**Calculated net spin moments per atom, crystals that contain oxygen**

The following table holds net spin moments per atom of 8 crystals that contain oxygen, as computed with PBEsol in Quantum ESPRESSO 7.5. Mean atomic mass needs no calculation. The formula fixes it.

| crystal | net moment per atom (μB) | mean atomic mass (u) |
|---|---|---|
| Ti2MoSnO8 (Immm) | 0.2 | 37 |
| CrRh2O4 (spinel) | 0.0 | 46 |
| Ca2RuO4 (Cmce) | 0.2 | 35 |
| VOF (P2_1/c) | 0.7 | 29 |
| Li2V3MnO8 (R3m) | 0.6 | 25 |
| Ti2NbO6 (C222) | 0.1 | 32 |
| VFeO3 (R3c) | 0.6 | 31 |
| BaMoP2O8 (C2/m) | 0.2 | 35 |

The table shows the net spin moment per atom mostly running against the mean atomic mass: higher mean atomic mass, smaller net spin moment per atom. Not every pair follows the pattern. For Ti2MoSnO8 and Ti2NbO6, the mean atomic masses are 37 u and 32 u, so Ti2MoSnO8 has the higher mean atomic mass, yet the net spin moments per atom are 0.2 μB and 0.1 μB, and the net spin moment per atom of Ti2MoSnO8 is the larger one. The net spin moment per atom is largest for VOF (0.7 μB) and smallest for CrRh2O4 (0.0 μB).

The calculations say nothing about whether all these crystals can be made. Some exist only on paper.